### Calculated density of states near the Fermi level and work function for films with (11-20) faces

Here we have 10 films with (11-20) faces, and for each one the table lists the density of states near the Fermi level and work function, which we calculated with r2SCAN+rVV10 in VASP. We took the structures as relaxed with PBEsol and then ran the calculations on them.

```
crystal        crystal structure                     film  DOS within 0.2 eV of the Fermi level (states/eV per atom)  work function (eV)
Ca2N(11-20)                 R-3m                    8.9 Å                                                      0.321               2.360
ZrWN2(11-20)               P-6m2                    7.3 Å                                                      0.267               2.818
NbN(11-20)               WC type                    5.9 Å                                                      0.596               4.175
VWCN(11-20)                  R3m                    7.5 Å                                                      0.582               4.256
WMoN2(11-20)               P-6m2                    4.3 Å                                                      0.602               4.357
CoNi(11-20)                 R-3m                    4.9 Å                                                      1.043               4.535
W2MoN3(11-20)              P-6m2                    8.5 Å                                                      0.446               4.538
AlAgAu(11-20)                R3m                    4.4 Å                                                      0.488               4.724
PdTe(11-20)                    –  10 Å, Pd at the surface                                                      0.559               4.739
NiTeSe(11-20)               P3m1                    9.2 Å                                                      0.442               4.900
```

Knowing the density of states near the Fermi level of a crystal in this table doesn't really tell you much about its work function. The density of states near the Fermi level spans from 0.267 states/eV per atom for ZrWN2(11-20) up to 1.043 states/eV per atom for CoNi(11-20).